Calculated volume per atom and formation energy of crystals that contain aluminium

Using UPET 0.3.1 with PET-OMAD-S, we calculated the volume per atom and formation energy of 11 crystals that contain aluminium. The results are tabulated here.

\begin{tabular}{lrrr}
\hline
crystal & structure & volume per atom (Å³) & formation energy (eV/atom) \\
\hline
Al4In3Sb4As3 & R3m & 28.64 & -0.16 \\
Al5GaAs6 & Pm & 22.88 & -0.41 \\
Al2Ga2P3N & Amm2 & 17.63 & -0.46 \\
AlGa2AsPN & C222\_1 & 17.07 & -0.46 \\
TiAl2 & Fddd & 16.18 & -0.22 \\
TaAl2Pt & I4/mmm & 15.73 & -0.29 \\
TiAl6W & P4/mmm & 15.12 & -0.28 \\
Y2AlGaN4 & Cm & 14.36 & -1.13 \\
Y3AlGaIn3N8 & Cm & 12.30 & -0.75 \\
Al2BAsN2 & I-4m2 & 11.75 & -0.46 \\
ScAl3N4 & Pm-3m & 9.18 & -1.42 \\
\hline
\end{tabular}

- A larger volume per atom mostly goes with a higher formation energy, though not in every case.
- An exception is Al2Ga2P3N, whose volume per atom of 17.63 Å³ exceeds that of TiAl6W (15.12 Å³), yet whose formation energy (-0.46 eV/atom) is lower than that of TiAl6W (-0.28 eV/atom).
- The highest formation energy in the table belongs to Al4In3Sb4As3 (-0.16 eV/atom), the lowest to ScAl3N4 (-1.42 eV/atom).
- The 6 crystals that contain nitrogen have a mean formation energy of -0.78 eV/atom, the others -0.27 eV/atom.

Calculations of this kind do not show whether all of these crystals can be made, and some exist only on paper.